The values in the table are the formation energy and mean nearest-neighbour distance of 7 crystals that contain hydrogen, each calculated with PET-OMAD-S+D3(BJ) in UPET.

```
crystal  structure  formation energy (eV/atom)  mean nearest-neighbour distance (Å)
NaHS        P2_1/m                      -0.796                                1.756
NaHS           R3m                      -0.796                                1.746
NaHS          Pbcm                      -0.789                                1.818
NaHS        P4/nmm                      -0.760                                1.831
Sr3ReH7   P6_3/mmc                      -0.497                                2.013
Ba3ReH7   P6_3/mmc                      -0.423                                2.078
Mg3ReH7   P6_3/mmc                      -0.307                                1.821
```

Crystals with a larger mean nearest-neighbour distance mostly had a higher formation energy as well. The tendency did not hold for Sr3ReH7 and Mg3ReH7. Although Sr3ReH7 had the larger mean nearest-neighbour distance, 2.013 Å against 1.821 Å, its formation energy was lower (-0.497 eV/atom against -0.307 eV/atom).